**Crystals that contain lead: minimum direct gaps**

We calculated the minimum direct gaps of 6 crystals that contain lead. The method was BLYP, and the program was VASP 6.6.1. Structural relaxation was done separately, using PBE. The column for mean atomic mass needs no calculation. The formula of each crystal determines it.

```
crystal	structure	minimum direct gap (eV)	mean atomic mass (u)
TiSnPb2O6	P4/mmm	2.333	67.70
ZrTiPb2O6	P4/mmm	2.365	64.95
Pb5SeS4	R-3m	0.560	124.32
SnPbTe2	R-3m	0.525	145.28
HfTiPb2O6	P4/mmm	2.439	73.68
ZrTiPb2O6	I4mm	2.803	64.95
```

In this table, the mean atomic mass mostly falls as the minimum direct gap rises. A few crystals may depart from this. Compare HfTiPb2O6 with TiSnPb2O6. The minimum direct gap is 2.439 eV for HfTiPb2O6 and 2.333 eV for TiSnPb2O6. The mean atomic mass, however, is 73.68 u for HfTiPb2O6 and 67.70 u for TiSnPb2O6, so that of HfTiPb2O6 is higher.